# Computed values of volume per atom, Poisson's ratio and Debye temperature: crystals of space group F-43m

For each of 15 crystals of space group F-43m, the table gives volume per atom, Poisson's ratio and Debye temperature. The values come from calculations with PET-OMat-S, carried out in UPET 0.3.1.

```json
[
  {"crystal": "Fe2CoGe", "volume per atom (Å³)": 11.7, "Poisson's ratio": 0.3147, "elastic Debye temperature (K)": 458.56},
  {"crystal": "AlNiRhRu", "volume per atom (Å³)": 13.1, "Poisson's ratio": 0.3215, "elastic Debye temperature (K)": 423.59},
  {"crystal": "SrNiWPbO6", "volume per atom (Å³)": 12.9, "Poisson's ratio": 0.3002, "elastic Debye temperature (K)": 397.05},
  {"crystal": "TiCu4Mo", "volume per atom (Å³)": 13.3, "Poisson's ratio": 0.3396, "elastic Debye temperature (K)": 363.59},
  {"crystal": "FeCoRuGe", "volume per atom (Å³)": 12.8, "Poisson's ratio": 0.3725, "elastic Debye temperature (K)": 356.36},
  {"crystal": "Li2AlPd", "volume per atom (Å³)": 14.2, "Poisson's ratio": 0.3096, "elastic Debye temperature (K)": 356.27},
  {"crystal": "MgCr4CuSe8", "volume per atom (Å³)": 21.2, "Poisson's ratio": 0.3331, "elastic Debye temperature (K)": 267.17},
  {"crystal": "MnAl4HgSe8", "volume per atom (Å³)": 23.1, "Poisson's ratio": 0.3162, "elastic Debye temperature (K)": 266.95},
  {"crystal": "AlAgPtRu", "volume per atom (Å³)": 15.1, "Poisson's ratio": 0.3836, "elastic Debye temperature (K)": 263.74},
  {"crystal": "VAl4HgSe8", "volume per atom (Å³)": 23.0, "Poisson's ratio": 0.3290, "elastic Debye temperature (K)": 258.97},
  {"crystal": "LuInCuAu", "volume per atom (Å³)": 19.1, "Poisson's ratio": 0.3708, "elastic Debye temperature (K)": 184.57},
  {"crystal": "CdAu5", "volume per atom (Å³)": 19.7, "Poisson's ratio": 0.4242, "elastic Debye temperature (K)": 133.34},
  {"crystal": "CsRbSnBr6", "volume per atom (Å³)": 38.6, "Poisson's ratio": 0.2887, "elastic Debye temperature (K)": 96.60},
  {"crystal": "CsRbSnI6", "volume per atom (Å³)": 47.7, "Poisson's ratio": 0.3190, "elastic Debye temperature (K)": 88.59},
  {"crystal": "K2InTl", "volume per atom (Å³)": 34.9, "Poisson's ratio": 0.3890, "elastic Debye temperature (K)": 84.53}
]
```

Of all entries, Fe2CoGe has the highest Debye temperature, 458.56 K, and K2InTl the lowest Debye temperature, 84.53 K. Crystals with a higher Debye temperature tend to have a smaller volume per atom. Against the trend, MnAl4HgSe8, although its Debye temperature (266.95 K) is higher than that of LuInCuAu (184.57 K), has a volume per atom of 23.1 Å³, which is larger than the 19.1 Å³ of LuInCuAu.